### A computational survey of work function and density of states near the Fermi level in films that contain titanium

Here I report calculated work function and density of states near the Fermi level for 13 films that contain titanium. All values come from PW91 calculations carried out in Quantum ESPRESSO. Before these calculations, I relaxed the crystal structures with a different method, PBEsol.

| crystal | crystal structure | film | work function (eV) | DOS within 0.2 eV of the Fermi level (states/eV per atom) |
|---|---|---|---|---|
| TiCd(100) | P4/nmm | 10.0 Å | 3.6 | 0.99 |
| Ti2SiGe(010) | C2/m | 5.4 Å | 4.1 | 0.86 |
| TiSi(010) | – | 8 Å, Ti at the surface | 3.6 | 0.85 |
| TiNbSi2(010) | – | 8 Å, Nb at the surface | 3.8 | 0.79 |
| TiTaSi2(010) | – | 8 Å, Ta at the surface | 4.0 | 0.68 |
| Ti3Mo3As2N4(10-10) | – | 7 Å, As at the surface | 4.9 | 0.65 |
| Ti3Mo3P2N4(10-10) | – | 7 Å, P at the surface | 5.0 | 0.65 |
| TiMoN2(10-10) | – | 7 Å, N at the surface | 4.2 | 0.58 |
| ZrTiSi2(010) | P2_1/m | 5.5 Å | 3.9 | 0.54 |
| TiVSi4(010) | Amm2 | 6.9 Å | 4.5 | 0.53 |
| Ti3Mo3C2N4(10-10) | – | 7 Å, C at the surface | 4.4 | 0.50 |
| HfTiSi2(010) | P2_1/m | 9.2 Å | 3.7 | 0.48 |
| TiN(110) | rock salt | 10.4 Å | 3.2 | 0.46 |

I find the largest work function for Ti3Mo3P2N4(10-10) and the smallest for TiN(110), at 5.0 eV and 3.2 eV respectively. I find no clear relation between the work function and the density of states near the Fermi level in this set. I find a mean work function of 4.6 eV for the 4 crystals that contain molybdenum, and of 3.8 eV for all others.